### Worked example: surface energy, ionisation energy, band gap and mean nearest-neighbour distance of films with (100) faces that contain arsenic

For 8 films with (100) faces that contain arsenic, the surface energy, ionisation energy, band gap and mean nearest-neighbour distance are given in the following table. The values were obtained from calculations with PBEsol in VASP.

| crystal | crystal structure | film | surface energy (J/m²) | ionisation energy (eV) | band gap (eV) | mean nearest-neighbour distance (Å) |
|---|---|---|---|---|---|---|
| Ga5As4P(100) | Imm2 | 6.0 Å | 0.77 | 5.074 | 0.17 | 2.4048 |
| In3Sb2As(100) | I-4m2 | 9.1 Å | 0.45 | 4.612 | 0.60 | 2.7251 |
| Al5Sb3As2(100) | I-4m2 | 4.2 Å | 0.57 | 5.114 | 1.24 | 2.5052 |
| AlGa2As2P(100) | I-4m2 | 4.0 Å | 0.64 | 5.434 | 1.62 | 2.3505 |
| In5SbAs4(100) | I-4m2 | 8.8 Å | 0.50 | 4.732 | 0.67 | 2.6433 |
| Ga3SbAs2(100) | C2 | 18.5 Å | 0.60 | 4.716 | 0.56 | 2.4776 |
| Al3SbAs2(100) | Imm2 | 4.1 Å | 0.60 | 5.473 | 1.70 | 2.4442 |
| AlIn4As5(100) | I-4m2 | 4.3 Å | 0.50 | 5.147 | 1.45 | 2.5408 |

When the crystals are compared in pairs, the one with the larger band gap usually also has the higher ionisation energy. An exception to this tendency is formed by In3Sb2As(100) and Ga5As4P(100). The band gap of In3Sb2As(100) is larger (0.60 eV against 0.17 eV), yet its ionisation energy (4.612 eV) is lower than that of Ga5As4P(100) (5.074 eV). The 4 crystals that contain aluminium have a mean band gap of 1.50 eV. For the others, a mean of 0.50 eV is found. For Al3SbAs2(100), the band gap is largest in the table, at 1.70 eV. For Ga5As4P(100), it is smallest, at 0.17 eV.